Calculated lattice parameter a and formation energy are given for 6 crystals of space group P-62m that contain phosphorus, using WC as implemented in GPAW 26.7.0.

| crystal | a (Å) | formation energy (eV/atom) |
|---|---|---|
| Mg4PI5 | 8.2205 | -0.973 |
| FeNiP | 5.7323 | -0.545 |
| Mg4PCl5 | 7.4209 | -1.504 |
| Mo6As5P | 5.7353 | -0.353 |
| Ta6As5P | 5.8389 | -0.659 |
| Nb6As5P | 5.8482 | -0.792 |

The largest lattice parameter a in the table belongs to Mg4PI5 (8.2205 Å), the smallest to FeNiP (5.7323 Å). A larger lattice parameter a mostly goes with a lower formation energy, though not in every case. This does not hold for Mg4PI5 and Mg4PCl5: Mg4PI5 has the larger lattice parameter a (8.2205 Å against 7.4209 Å), but its formation energy is higher (-0.973 eV/atom against -1.504 eV/atom). The 3 crystals that contain arsenic have a mean lattice parameter a of 5.8075 Å, the others 7.1246 Å.